Here are the calculated formation energy, density and volume per atom for 7 crystals that contain antimony, obtained with SevenNet-l3i5 in SevenNet 0.13.0.

| crystal | structure | formation energy (eV/atom) | density (g/cm³) | volume per atom (Å³) |
|---|---|---|---|---|
| LiSbSO | R3m | -0.862 | 4.45 | 16.48 |
| Cs2AgSbBr6 | Fm-3m | -1.179 | 4.41 | 36.68 |
| AlBSbAs | P3m1 | 0.065 | 4.59 | 21.19 |
| Mg6Sb3As | R-3m | -0.339 | 3.41 | 28.51 |
| NaLi2Sb | Heusler | -0.576 | 3.29 | 20.02 |
| Li2PtSb | F-43m | -0.687 | 8.54 | 16.08 |
| Ta3SbSe10 | Pmm2 | -0.297 | 5.49 | 31.41 |

For this set, the density and the formation energy appear unrelated. AlBSbAs has the highest formation energy in the table (0.065 eV/atom). The lowest formation energy belongs to Cs2AgSbBr6 (-1.179 eV/atom).